In what follows, 12 elemental crystals are compared by their density and volume per atom, all calculated with PBEsol+D4 in the unnamed code.

```json
[
  {"crystal": "C (P6_3/mmc)", "density (g/cm³)": 3.6, "volume per atom (Å³)": 5.58},
  {"crystal": "Zr (hcp)", "density (g/cm³)": 6.8, "volume per atom (Å³)": 22.28},
  {"crystal": "Al (bcc)", "density (g/cm³)": 2.8, "volume per atom (Å³)": 16.18},
  {"crystal": "Fe (bcc)", "density (g/cm³)": 8.7, "volume per atom (Å³)": 10.65},
  {"crystal": "I (Fmmm)", "density (g/cm³)": 6.0, "volume per atom (Å³)": 34.87},
  {"crystal": "W (bcc)", "density (g/cm³)": 19.7, "volume per atom (Å³)": 15.50},
  {"crystal": "Cu (fcc)", "density (g/cm³)": 9.6, "volume per atom (Å³)": 11.03},
  {"crystal": "Ti (hcp)", "density (g/cm³)": 4.8, "volume per atom (Å³)": 16.56},
  {"crystal": "Nb (bcc)", "density (g/cm³)": 8.9, "volume per atom (Å³)": 17.43},
  {"crystal": "Re (hcp)", "density (g/cm³)": 21.5, "volume per atom (Å³)": 14.40},
  {"crystal": "Ti (bcc)", "density (g/cm³)": 4.9, "volume per atom (Å³)": 16.35},
  {"crystal": "Sb (R-3m)", "density (g/cm³)": 7.0, "volume per atom (Å³)": 28.90}
]
```

The density ranges from 2.8 g/cm³ for Al to 21.5 g/cm³ for Re. Within this set, knowing the density gives no clear indication of the volume per atom. In terms of quantities per atom, density is the mean atomic mass divided by the volume per atom. Expressed in u and Å³, this ratio times 1.6605 yields g/cm³.